Maximum atomic spin moment and maximum atomic orbital moment of point defects in crystals that contain oxygen

I ran PBEsol+SOC calculations in VASP 6.6.1 for 14 point defects in crystals that contain oxygen, and the table collects their maximum atomic spin moment and maximum atomic orbital moment. Before these calculations, the structures had been relaxed with r2SCAN.

| crystal | crystal structure | defect | max. spin moment of an atom (μB) | max. orbital moment of an atom (μB) |
|---|---|---|---|---|
| MgGeO3 | R-3 | Mn-doped, cell of 40 atoms | 4.42 | 0.000 |
| YVO4 | I4_1/a | W-doped, cell of 24 atoms | 0.36 | 0.001 |
| BaZrO3 | cubic perovskite | P-doped, cell of 40 atoms | 0.30 | 0.001 |
| ScVO4 | I4_1/a | Cd-doped, cell of 24 atoms | 0.56 | 0.001 |
| MgO | rock salt | Se-doped, cell of 54 atoms | 0.81 | 0.003 |
| MgNiO3 | R-3 | Ni vacancy, cell of 39 atoms | 0.52 | 0.009 |
| Bi2SeO2 | I4/mmm | Cr-doped, cell of 25 atoms | 2.89 | 0.010 |
| BiVO4 | I4_1/a | Zr-doped, cell of 24 atoms | 0.68 | 0.011 |
| Mn2O3 | Ia-3 | O vacancy, cell of 39 atoms | 3.86 | 0.020 |
| SrO | rock salt | As-doped, cell of 32 atoms | 0.30 | 0.049 |
| Ba3Nb2O8 | R-3m | Ge-doped, cell of 26 atoms | 0.30 | 0.057 |
| HfSiO4 | I4_1/amd | Mn-doped, cell of 36 atoms | 3.23 | 0.064 |
| TiZnO3 | R-3 | Ag-doped, cell of 40 atoms | 0.40 | 0.078 |
| LiTaO3 | R3c | Se-doped, cell of 40 atoms | 0.40 | 0.302 |

Knowing the maximum atomic orbital moment of a crystal here tells you little about its maximum atomic spin moment.